# Memo on density and mean nearest-neighbour distance of crystals of 5 elements

For 8 crystals of 5 elements I calculated the density and mean nearest-neighbour distance with PBEsol in the unnamed code. The results are in the table that follows. Unlike the calculated columns, the mean atomic mass needs nothing beyond the formula.

```
crystal                mean atomic mass (u)  density (g/cm³)  mean nearest-neighbour distance (Å)
Ga2In2Bi2SbAs (R3m)                     123             6.44                                 2.69
Al4GaIn5Sb8As2 (C2)                      94             5.14                                 2.66
Ni2PdPtSiGe3 (Pm)                        83             9.66                                 2.37
Ba2CoCu2S2O2 (I4/mmm)                    62             6.30                                 2.29
Ga2CuPSeS (C222_1)                       57             4.79                                 2.31
Nb2V2Si4As3P (I4mm)                      55             6.18                                 2.53
BaSrZrSnO6 (F-43m)                       53             6.30                                 2.23
ZnCuAgSiS4 (I-4)                         49             4.34                                 2.23
```

Crystals with a larger mean nearest-neighbour distance tend to have a higher mean atomic mass as well, though not in every case. Not every crystal fits. Compared with Ba2CoCu2S2O2, Nb2V2Si4As3P has a larger mean nearest-neighbour distance (2.53 Å versus 2.29 Å) but a lower mean atomic mass (55 u versus 62 u).